# Summary of change in volume per atom and substitution energy for point defects in crystals that contain silicon

This memo collects calculated change in volume per atom and substitution energy for 11 point defects in crystals that contain silicon. The calculations were run with r2SCAN in the unnamed plane-wave code.

```
crystal,crystal structure,defect,change in volume (%),substitution energy (eV)
CoNiSi2,Pmc2_1,"Sn-doped, cell of 32 atoms",2.400,1.6
TaSi5C6,P3m1,"N-doped, cell of 48 atoms",-0.402,-0.9
CoNi3Si8,Cmmm,"Fe-doped, cell of 24 atoms",-0.313,0.2
ZrSiO4,I4_1/amd,"Ga-doped, cell of 36 atoms",1.973,6.3
TaW3Si8,I4/mmm,"Ga-doped, cell of 24 atoms",0.789,0.6
Si3Sn,P2_1/m,"Ga-doped, cell of 32 atoms",-1.556,-0.9
Ir4SiGe3,R3,"Sb-doped, cell of 32 atoms",2.514,1.6
Mg2Pd3Si,R-3m,"Bi-doped, cell of 24 atoms",4.907,1.7
SiC,P3m1,"Zn-doped, cell of 40 atoms",1.089,4.4
ThTc2Si2,I4/mmm,"La-doped, +1.6% biaxial strain in the (001) plane, cell of 25 atoms",0.576,0.4
Co3NiSi8,I4/mmm,"Cu-doped, cell of 48 atoms",0.429,1.4
```

In most cases, a higher substitution energy goes together with a larger change in volume per atom. Compare Zn-doped SiC and Sb-doped Ir4SiGe3: the substitution energy is higher for Zn-doped SiC (4.4 eV as opposed to 1.6 eV), yet the change in volume per atom of Zn-doped SiC is smaller, at 1.089 % against 2.514 %.

Each defect is neutral, and the pure elements serve as the source and sink for the atoms exchanged.